# Results for films that contain fluorine: minimum direct gap, mean nearest-neighbour distance, surface energy and ionisation energy

For 6 films that contain fluorine, the minimum direct gap, mean nearest-neighbour distance, surface energy and ionisation energy were calculated in the unnamed code with PBE, and the table collects the results.

| crystal | crystal structure | film | minimum direct gap (eV) | mean nearest-neighbour distance (Å) | surface energy (J/m²) | ionisation energy (eV) |
|---|---|---|---|---|---|---|
| CaClF(11-20) | P6_3/mmc | 7.9 Å | 5.303 | 2.43 | 0.427 | 7.1 |
| BaF2(001) | Pnma | 16.0 Å | 5.885 | 2.61 | 0.362 | 6.8 |
| SrF2(311) | fluorite | 5.3 Å | 4.746 | 2.31 | 0.869 | 6.2 |
| RbF(001) | rock salt | 8.6 Å | 4.832 | 2.84 | 0.147 | 5.7 |
| LuYSe2F2(11-20) | R-3m | 8.1 Å | 2.403 | 2.45 | 0.564 | 5.3 |
| BaCdPF(100) | P4/nmm | 8.7 Å | 1.138 | 2.58 | 0.582 | 3.7 |

As a tendency, crystals with a larger minimum direct gap also showed a higher ionisation energy. One exception was BaF2(001): its minimum direct gap was larger than that of CaClF(11-20) (5.885 eV against 5.303 eV), yet its ionisation energy was lower (6.8 eV against 7.1 eV). BaF2(001) had the largest minimum direct gap, 5.885 eV, and BaCdPF(100) the smallest, 1.138 eV.